## Computed ionisation energy, band gap and electron affinity for a set of sheets that contain antimony

Listed below are the ionisation energy, band gap and electron affinity of 10 sheets that contain antimony, as obtained from calculations at the HSE06@PBE level with GPAW 26.7.0. The crystal structures used in these calculations had previously been relaxed with rev-vdW-DF2.

| crystal | form | ionisation energy (eV) | band gap (eV) | electron affinity (eV) |
|---|---|---|---|---|
| SnSb2Te4 | parallel, Te over Sb | 4.742 | 0.6 | 4.1 |
| GeBiSbTe4 | 2 layers | 4.772 | 0.8 | 4.0 |
| Sb4Te5Se | 2 layers | 4.813 | 0.5 | 4.3 |
| GeSnSb4Te8 | single layer | 4.857 | 0.9 | 4.0 |
| SnBiSbTe4 | turned 180°, Te over Sb | 4.877 | 0.7 | 4.2 |
| Sn2BiSb3Te8 | single layer | 4.940 | 0.9 | 4.1 |
| Sb4Te3Se3 | 2 layers | 5.009 | 0.5 | 4.5 |
| Ge2Sb2Se5 | 2 layers | 5.072 | 0.5 | 4.6 |
| Ge2Bi3SbTe8 | single layer | 5.307 | 1.3 | 4.0 |
| Ge2Sb2S5 | 2 layers | 5.558 | 0.8 | 4.8 |

An inverse relation between band gap and electron affinity is apparent. Crystals whose band gap is larger generally have a smaller electron affinity, though not in every case. One departure from the trend concerns Ge2Sb2S5 and Sb4Te5Se. With 0.8 eV against 0.5 eV, Ge2Sb2S5 has the larger band gap, but its electron affinity (4.8 eV) is larger than that of Sb4Te5Se (4.3 eV).